Listed: distance to the site's neighbours, maximum gap near the Fermi level, maximum atomic spin moment and change in volume per atom of 11 point defects in crystals that contain oxygen. All values were calculated with PBE in VASP.

```
crystal    crystal structure                                                               defect  mean distance to neighbours (Å)  max. gap near the Fermi level (eV)  max. spin moment of an atom (μB)  change in volume (%)
ZrHfSi2O8              I-4m2                                                              16.7% B                           1.4978                                 4.3                             0.178                  −1.6
Y3TaO7                  Cmcm                                                             8.33% Zr                           2.3410                                 2.8                             0.436                  −1.3
ZnSnO2                    Pm                                                              6.25% N                           2.0652                                 0.3                             0.180                  −1.2
LiTaO3                   R-3                                                              12.5% W                           2.0014                                 3.5                             0.640                  −0.4
ZrHf3O8                P-4m2                                                             8.33% Ta                           2.0116                                 3.9                             0.685                  −0.1
HfO2                P4_2/nmc  Y-doped, +0.75% biaxial strain in the (001) plane, cell of 24 atoms                           2.2814                                 4.7                             0.070                   0.6
Sc2AlInO6                 R3                                           Sn-doped, cell of 40 atoms                           2.2895                                 2.5                             0.309                   0.9
CaSnB2O6                 R-3                                           Sb-doped, cell of 40 atoms                           2.1583                                 2.0                             0.259                   1.1
MgO                    Pm-3n                                           Au-doped, cell of 24 atoms                           2.2848                                 1.8                             0.321                   2.4
Mg2As2O7                C2/m                                                              7.14% P                           2.2233                                 0.7                             0.381                   5.7
BaO2                  I4/mmm                                                               25% Cl                           3.1804                                 2.9                             0.424                  32.9
```

Maximum atomic spin moment: maximum for ZrHf3O8 with 8.33% Ta (0.685 μB), minimum for Y-doped HfO2 (0.070 μB). The maximum atomic spin moment does not follow the change in volume per atom in any clear way here.